### Calculated maximum atomic spin moment and band gap for crystals of three elements

Calculations with mBJ, run in VASP, gave the maximum atomic spin moment and band gap of 16 crystals of three elements, which are listed in the table. Before these calculations, the structures were relaxed with r2SCAN. No calculation was needed for the mean atomic mass, which followed from the formula.

| crystal | structure | max. spin moment of an atom (μB) | mean atomic mass (u) | band gap (eV) |
|---|---|---|---|---|
| MnSO4 | Cmcm | 4.63 | 25 | 4.0 |
| Mn3TeO6 | R-3 | 4.56 | 39 | 1.8 |
| MnGeO3 | R3c | 4.54 | 35 | 1.5 |
| MnSnO3 | R-3 | 4.53 | 44 | 1.8 |
| ZrMnO3 | R-3 | 4.51 | 39 | 3.2 |
| MgMnO2 | P2_1/m | 4.47 | 28 | 3.1 |
| MnAl2O4 | spinel | 4.45 | 25 | 4.0 |
| MnCdSe2 | Cm | 4.25 | 81 | 2.1 |
| NbFeO4 | P2/c | 4.16 | 35 | 1.9 |
| MgCr2O4 | I4_1/amd | 2.74 | 27 | 3.5 |
| CaMnO3 | Pnma | 2.50 | 29 | 1.7 |
| CaMnO3 | cubic perovskite | 2.45 | 29 | 1.6 |
| NiSnO3 | R3c | 1.77 | 45 | 2.2 |
| ZrNiO3 | R3c | 1.76 | 40 | 4.3 |
| Na2CuF4 | P2_1/c | 0.86 | 27 | 3.9 |
| Al2CuO4 | Imma | 0.78 | 26 | 2.1 |

The maximum atomic spin moment did not follow the band gap in any clear way across these crystals. Averaged over the 10 crystals that contain manganese, the maximum atomic spin moment was 4.09 μB. For the other crystals, the mean was 2.01 μB.